Crystals of space group Pm-3m that contain iodine compared by lattice parameter a and band gap

The table lists lattice parameter a and band gap for 9 crystals of space group Pm-3m that contain iodine, all computed with r2SCAN in VASP.

```
crystal  a (Å)  band gap (eV)
Li4I3Cl   5.85            4.9
Li4I3Br   5.88            4.9
Li4ICl3   5.41            6.1
K4ICl3    6.55            5.2
Na3LiI4   6.36            4.6
K4I3Cl    6.94            4.7
Li4IBr3   5.62            5.7
K3IO      5.30            1.6
NaLi3I4   6.14            4.9
```

Here the lattice parameter a and the band gap look unrelated. K4I3Cl has the largest lattice parameter a (6.94 Å), K3IO the smallest (5.30 Å).